### Films that contain nickel: calculated density of states near the Fermi level and work function

The entries of the following table give the density of states near the Fermi level and work function of 10 films that contain nickel, as computed with LDA in CP2K. Structural relaxation had been carried out with PBE before the properties were calculated.

| crystal | crystal structure | film | DOS within 0.2 eV of the Fermi level (states/eV per atom) | work function (eV) |
|---|---|---|---|---|
| AlNi(110) | CsCl type | 10.2 Å | 0.5 | 4.878 |
| MnNi3(111) | Cu3Au type | 4.1 Å | 1.2 | 4.795 |
| VNi2(100) | Immm | 3.8 Å | 1.6 | 4.692 |
| InNi4Sb(11-20) | P-6m2 | 4.3 Å | 1.2 | 4.692 |
| MnNiGe(11-20) | P6_3/mmc | 6.1 Å | 0.9 | 4.619 |
| GaNi2Bi(100) | Pmn2_1 | 8.1 Å | 0.7 | 4.606 |
| AlNiCu(110) | half-Heusler | 7.9 Å | 0.5 | 4.605 |
| NiSi(001) | Pnma | 8.4 Å | 0.5 | 4.551 |
| CaNi2Si2(100) | I4/mmm | 6.0 Å | 0.6 | 3.989 |
| Zr2NiP(010) | P2_1/m | 3.6 Å | 1.3 | 3.792 |

Here the density of states near the Fermi level varies without any evident dependence on the work function.